Crystals that contain sodium and their volume per atom and density

Below you'll find 10 crystals that contain sodium with their volume per atom and density. These are calculated values. The method was PBE, run in VASP 6.6.1. Mean atomic mass needs no calculation here. The formula alone gives it.

| crystal | volume per atom (Å³) | density (g/cm³) | mean atomic mass (u) |
|---|---|---|---|
| Na4HF3 (Pmmm) | 13.22 | 2.4 | 18.75 |
| NaMgSO4F (C2/c) | 12.02 | 2.8 | 20.29 |
| Na4AlO (P4/mcc) | 20.94 | 1.8 | 22.49 |
| NaEuC4 (I4/mmm) | 25.39 | 2.4 | 37.17 |
| Na4IN (C2/m) | 29.91 | 2.2 | 38.81 |
| Na2Zr (cubic Laves) | 25.64 | 3.0 | 45.73 |
| NaRu (WC type) | 16.55 | 6.2 | 62.03 |
| NaRu (P4/mmm) | 16.84 | 6.1 | 62.03 |
| NaTlS2 (P-4m2) | 28.88 | 4.2 | 72.87 |
| Na2Hg (P6/mmm) | 27.09 | 5.0 | 82.19 |

The highest density belongs to NaRu (WC type), with 6.2 g/cm³. The lowest belongs to Na4AlO, with 1.8 g/cm³. Crystals with a higher density mostly have a higher mean atomic mass as well. It is a tendency, not a strict rule. NaMgSO4F and Na4IN go against this. NaMgSO4F has the higher density, 2.8 g/cm³ against 2.2 g/cm³. Yet its mean atomic mass is lower, 20.29 u against 38.81 u. Na4IN has the heavier atoms, yet it is the less dense of the two. Its atoms take up more room. The volume per atom is 29.91 Å³ for Na4IN and 12.02 Å³ for NaMgSO4F. Density is mean atomic mass over volume per atom, so the larger volume decides it. Another exception is Na4HF3 compared with Na4AlO. Na4HF3 has the higher density, at 2.4 g/cm³ against 1.8 g/cm³. Its mean atomic mass is nonetheless lower, at 18.75 u against 22.49 u for Na4AlO. Why is Na4AlO less dense than Na4HF3, although its atoms are heavier? The volume per atom explains it fully. For Na4AlO it is 20.94 Å³, and for Na4HF3 it is 13.22 Å³. Density is mean atomic mass over volume per atom, so the larger volume more than offsets the larger mass.